# Films with (0001) faces compared by electron affinity and band gap

The table lists electron affinity and band gap for 11 films with (0001) faces, all computed with LDA in GPAW.

| crystal | crystal structure | film | electron affinity (eV) | band gap (eV) |
|---|---|---|---|---|
| Ag3AuS2(0001) | R32 | 8.2 Å | 5.20 | 1.03 |
| Sn(0001) | P6_3/mmc | 3.8 Å, H-capped | 4.29 | 0.73 |
| In2O3(0001) | R-3c | 4.8 Å | 4.63 | 1.21 |
| MgSnO3(0001) | R-3 | 9.3 Å | 3.16 | 3.16 |
| SiSn(0001) | R-3m | 13.7 Å, H-capped | 4.14 | 0.54 |
| Si15P2N18(0001) | – | 7 Å, P at the surface | 4.60 | 1.43 |
| Te(0001) | P3_121 | 11.9 Å | 5.17 | 0.18 |
| In2S3(0001) | R-3c | 11.6 Å | 6.16 | 0.73 |
| Bi(0001) | R-3m | 3.8 Å | 4.46 | 0.47 |
| K3P(0001) | P6_3/mmc | 9.7 Å | 1.99 | 0.30 |
| Si15Sb2N18(0001) | – | 7 Å, Sb at the surface | 3.92 | 1.51 |

The largest band gap belongs to MgSnO3(0001) (3.16 eV) and the smallest to Te(0001) (0.18 eV). Here the band gap and the electron affinity look unrelated.